Listed here are 6 crystals of space group P3m1 together with their Poisson's ratio and basal-plane lattice thermal conductivity at 300 K, which were computed with PBEsol using GPAW 26.7.0.

| crystal | Poisson's ratio | basal-plane lattice thermal conductivity at 300 K (W/(m K)) |
|---|---|---|
| MgGeN2 | 0.284 | 66 |
| ZrGeC2 | 0.339 | 53 |
| Al3As2P | 0.272 | 52 |
| Al2AsP | 0.280 | 52 |
| ZnBeS2 | 0.280 | 35 |
| ZnBeTeSe | 0.272 | 24 |

In general, a higher basal-plane lattice thermal conductivity at 300 K goes along with a higher Poisson's ratio in this set. The tendency does not hold for every pair. Al3As2P has the higher basal-plane lattice thermal conductivity at 300 K (52 W/(m K) against 35 W/(m K) for ZnBeS2), yet its Poisson's ratio of 0.272 is lower than that of ZnBeS2, at 0.280.